Table of work function and density of states near the Fermi level for films that contain indium

For 8 films that contain indium, I computed the work function and density of states near the Fermi level with the unnamed plane-wave code at the HSE06 level, and the results are collected in the following table. The geometry of each crystal comes from a prior relaxation with PBEsol.

| crystal | crystal structure | film | work function (eV) | DOS within 0.2 eV of the Fermi level (states/eV per atom) |
|---|---|---|---|---|
| MnInCu4(10-10) | P6_3mc | 12.7 Å | 4.3 | 0.276 |
| MgHf2In4(100) | – | 10 Å, Mg at the surface | 3.6 | 0.718 |
| InAu3BiSb(010) | P2_1/m | 8.2 Å | 4.1 | 0.259 |
| In3Hg2Sn5Bi5(100) | – | 9 Å, Hg at the surface | 4.1 | 0.389 |
| Hf2ZnIn4(100) | – | 10 Å, Zn at the surface | 3.9 | 0.668 |
| In3Ag5Au(110) | – | 12 Å, In at the surface | 3.9 | 0.320 |
| Hf2In4Tl(100) | – | 10 Å, Tl at the surface | 3.8 | 0.569 |
| In2Te(110) | C2/m | 12.4 Å | 4.2 | 0.269 |

Crystals with a larger work function mostly have a lower density of states near the Fermi level. The tendency does not hold for MnInCu4(10-10) and InAu3BiSb(010). The work function is 4.3 eV for MnInCu4(10-10) and 4.1 eV for InAu3BiSb(010), so it is larger for MnInCu4(10-10), whereas the density of states near the Fermi level of MnInCu4(10-10) (0.276 states/eV per atom) is higher than that of InAu3BiSb(010) (0.259 states/eV per atom).

MnInCu4(10-10) has the largest work function in the table, at 4.3 eV, while MgHf2In4(100) has the smallest, at 3.6 eV. Of the crystals in the table, 3 contain hafnium. Their mean work function is 3.8 eV, compared with 4.1 eV for the remaining ones.